Films that contain aluminium and their calculated ionisation energy, minimum direct gap and electron affinity

In the table below are the ionisation energy, minimum direct gap and electron affinity of 13 films that contain aluminium. These values were not taken from elsewhere but calculated by us with r2SCAN+D3(BJ) in GPAW 26.7.0. Structural relaxation had already been carried out with PBEsol before these values were calculated.

<table>
<tr><th>crystal</th><th>crystal structure</th><th>film</th><th>ionisation energy (eV)</th><th>minimum direct gap (eV)</th><th>electron affinity (eV)</th></tr>
<tr><td>Li2AlAuAs2(11-20)</td><td>R3m</td><td>8.5 Å</td><td>4.189</td><td>1.171</td><td>3.398</td></tr>
<tr><td>Al2Ga2In2Sb3As3(100)</td><td>–</td><td>8 Å, Sb at the surface</td><td>4.534</td><td>0.754</td><td>3.967</td></tr>
<tr><td>AlGaInAs3(100)</td><td>–</td><td>8 Å, As at the surface</td><td>5.262</td><td>1.511</td><td>4.006</td></tr>
<tr><td>AlCuTe2(11-20)</td><td>P3m1</td><td>4.2 Å</td><td>5.313</td><td>1.972</td><td>3.341</td></tr>
<tr><td>AlGa2As3(11-20)</td><td>P3m1</td><td>8.0 Å</td><td>5.387</td><td>1.742</td><td>4.054</td></tr>
<tr><td>Al2Ga2In2As3P3(100)</td><td>–</td><td>8 Å, P at the surface</td><td>5.461</td><td>1.486</td><td>4.096</td></tr>
<tr><td>Al2GaAs3(100)</td><td>I-4m2</td><td>6.0 Å</td><td>5.496</td><td>0.891</td><td>4.981</td></tr>
<tr><td>InAlN2(110)</td><td>I-42d</td><td>10.0 Å</td><td>5.512</td><td>1.599</td><td>4.126</td></tr>
<tr><td>Al2GaAs2P(11-20)</td><td>P3m1</td><td>7.9 Å</td><td>5.626</td><td>1.715</td><td>4.187</td></tr>
<tr><td>AlInP2(11-20)</td><td>R3m</td><td>8.0 Å</td><td>5.790</td><td>2.035</td><td>4.057</td></tr>
<tr><td>Al3AsP2(11-20)</td><td>P3m1</td><td>9.8 Å</td><td>5.834</td><td>1.333</td><td>4.641</td></tr>
<tr><td>GaAlP2(11-20)</td><td>R3m</td><td>7.7 Å</td><td>5.863</td><td>1.985</td><td>4.258</td></tr>
<tr><td>AlP(110)</td><td>zinc blende</td><td>15.5 Å</td><td>6.010</td><td>1.950</td><td>4.467</td></tr>
</table>

Looking across the table, the ionisation energy and the electron affinity mostly move together, so that a higher ionisation energy usually comes with a larger electron affinity. This tendency does not hold everywhere. AlInP2(11-20) has a higher ionisation energy than Al2GaAs3(100) (5.790 eV against 5.496 eV), yet its electron affinity of 4.057 eV is smaller than the 4.981 eV of Al2GaAs3(100).

The electron affinity of Al2Ga2In2As3P3(100) and of Al2GaAs3(100) differs clearly (4.096 eV and 4.981 eV) even though their ionisation energy is nearly identical (5.461 eV and 5.496 eV). The electron affinity ranges from 3.341 eV for AlCuTe2(11-20) up to 4.981 eV for Al2GaAs3(100).